### Computed density, longitudinal speed of sound, transverse speed of sound and Young's modulus: crystals that contain aluminium

The table lists density, longitudinal speed of sound, transverse speed of sound and Young's modulus for 11 crystals that contain aluminium, calculated with PBEsol in the unnamed plane-wave code.

| crystal | density (g/cm³) | longitudinal speed of sound (km/s) | transverse speed of sound (km/s) | Young's modulus (GPa) |
|---|---|---|---|---|
| TaAl2SbO8 (Cm) | 5.672 | 7.1 | 3.71 | 204 |
| InAlN2 (P-4m2) | 5.523 | 7.0 | 3.77 | 203 |
| Hf2NbAlN4 (I-4m2) | 10.433 | 7.0 | 4.05 | 428 |
| YAl3 (Cu3Au type) | 3.749 | 6.7 | 4.18 | 155 |
| Al3FeNi4 (Cmmm) | 6.691 | 6.2 | 3.03 | 165 |
| Al4RuOs (Pmc2_1) | 7.967 | 6.1 | 3.30 | 224 |
| AlGaIn4N6 (P3m1) | 6.358 | 6.1 | 3.15 | 166 |
| Al3Ga3As4P2 (P1) | 4.119 | 5.7 | 3.26 | 110 |
| AlGa5As3P2N (Pm) | 4.752 | 5.5 | 3.10 | 116 |
| AlGaSe3 (R-3) | 5.328 | 4.6 | 2.23 | 71 |
| Al2GaBiAs2 (P3m1) | 5.211 | 4.3 | 2.40 | 77 |

Crystals with a higher density mostly have a higher Young's modulus as well. The trend fails for AlGaSe3 against YAl3. Density: 5.328 g/cm³ and 3.749 g/cm³. Young's modulus: 71 GPa and 155 GPa. So AlGaSe3 has the higher density, yet its Young's modulus is lower. The density is highest for Hf2NbAlN4, at 10.433 g/cm³, and lowest for YAl3, at 3.749 g/cm³. Mean density: 4.694 g/cm³ for the 3 crystals that contain arsenic, 6.465 g/cm³ for the rest.